Crystals of two elements and their calculated volume per atom and effective hole mass

The following table covers 6 crystals of two elements. Their volume per atom and effective hole mass are not measured values but results of r2SCAN calculations that I carried out with GPAW.

```
crystal     structure  volume per atom (Å³)  hole mass (mₑ)
TlBr             Cmcm                 33.99           0.473
Na2Te    antifluorite                 32.17           0.730
GaAs      zinc blende                 22.90           0.117
SiGe3            C2/m                 22.16           0.116
MgCl2          rutile                 21.82           1.489
BP        zinc blende                 11.69           0.265
```

No clear trend links the effective hole masses in the table to the volumes per atom. Of the crystals in the table, TlBr has the largest volume per atom (33.99 Å³) and BP the smallest (11.69 Å³).